I computed the mean nearest-neighbour distance and formation energy of 9 crystals that contain titanium at the optB88-vdW level with CP2K, and the table below summarizes the values.

```
crystal,structure,mean nearest-neighbour distance (Å),formation energy (eV/atom)
HfTi3CN3,R3m,2.1584,-1.80
TiTaNbC3,P-3m1,2.2039,-0.84
TiReMo2S8,Imm2,2.4090,-1.14
Hf2TiSe3S3,P3m1,2.5524,-1.56
TiPtSiGe,P2_1,2.5560,-0.48
TiSn3Se3S5,Pm,2.5901,-0.63
Ti8Si5Ge3,C2/m,2.6232,-0.41
TiGe2,Fddd,2.6463,-0.33
ZrTiGe2,Pmmn,2.6808,-0.48
```

The lowest formation energy in this set is that of HfTi3CN3 (-1.80 eV/atom), and the highest is that of TiGe2 (-0.33 eV/atom). In general, the mean nearest-neighbour distance is larger where the formation energy is higher, though not in every case. The tendency does not hold for TiTaNbC3 and Hf2TiSe3S3. The formation energy of TiTaNbC3 is higher (-0.84 eV/atom, against -1.56 eV/atom for Hf2TiSe3S3). Its mean nearest-neighbour distance is smaller (2.2039 Å, against 2.5524 Å). These calculations do not show whether all of these crystals can be made. Some of them exist only on paper.